This table lists the minimum direct gap, volume per atom and density of 7 crystals of space group P4/mmm that contain oxygen. All values were calculated with BLYP in VASP 6.6.1.

| crystal | minimum direct gap (eV) | volume per atom (Å³) | density (g/cm³) |
|---|---|---|---|
| SrCaZr2O6 | 3.66 | 14.7 | 4.6 |
| BaSrZr2O6 | 3.54 | 15.3 | 5.5 |
| SrZr2PbO6 | 3.04 | 15.0 | 6.3 |
| Sr2TiSnO6 | 2.81 | 13.5 | 5.4 |
| Ba2TiSnO6 | 2.25 | 14.4 | 6.2 |
| TiSnPb2O6 | 2.09 | 13.7 | 8.2 |
| TiGe2SnO6 | 1.80 | 13.0 | 5.2 |

Which crystal has the largest minimum direct gap? It is SrCaZr2O6, at 3.66 eV. The smallest belongs to TiGe2SnO6, at 1.80 eV. There is a trend here. As the minimum direct gap goes up, the volume per atom tends to go up too. Expect some exceptions. Here is a case that breaks the rule. SrCaZr2O6 has a minimum direct gap of 3.66 eV, BaSrZr2O6 one of 3.54 eV. So the minimum direct gap is larger for SrCaZr2O6. Its volume per atom is 14.7 Å³, though, and that is smaller than 15.3 Å³ for BaSrZr2O6. Volumes from BLYP are mostly slightly too large. As a result, the densities are slightly too low. Keep in mind that not every crystal here has been made. Some exist only on paper, and the calculations cannot tell which.